### Table of formation energy and mean nearest-neighbour distance for crystals of 5 elements

Listed are 14 crystals of 5 elements with their formation energy and mean nearest-neighbour distance, all computed at the PBE level in GPAW 26.7.0.

| crystal | formation energy (eV/atom) | mean nearest-neighbour distance (Å) |
|---|---|---|
| ScInSiGeO7 (P1) | -2.3411 | 1.7776 |
| ZrHfTi2Mo2N6 (Pm) | -1.2058 | 2.1180 |
| BaSrTiSnO6 (Pmmm) | -2.6234 | 2.1723 |
| Ba2SrHf2TiO9 (Cmmm) | -3.2220 | 2.1907 |
| TaGePbBiO6 (F-43m) | -1.3777 | 2.2240 |
| LuYIr6B3C (P-6m2) | -0.4663 | 2.3575 |
| TaNbVMoS8 (Pmmm) | -0.7564 | 2.3938 |
| Al8CoCuPtRh (Cmmm) | -0.4226 | 2.5019 |
| Sr2Bi2BrClO4 (Amm2) | -1.9931 | 2.5057 |
| ZnCd2HgSe2S2 (Pm) | -0.5282 | 2.5191 |
| Al3In3Sb2AsP3 (P31m) | -0.2266 | 2.5528 |
| Ba4Zr2Hf2S11O (I4/mmm) | -1.9428 | 2.5883 |
| AlGaInSb2As (Cm) | -0.1948 | 2.6071 |
| Sn2Pb2TeSe2S (P4/mmm) | -0.4134 | 3.0073 |

The formation energy ranges from -3.2220 eV/atom for Ba2SrHf2TiO9 to -0.1948 eV/atom for AlGaInSb2As. Crystals with a higher formation energy mostly have a larger mean nearest-neighbour distance. Against this, LuYIr6B3C has a higher formation energy than Ba4Zr2Hf2S11O (-0.4663 eV/atom against -1.9428 eV/atom) but a smaller mean nearest-neighbour distance (2.3575 Å against 2.5883 Å).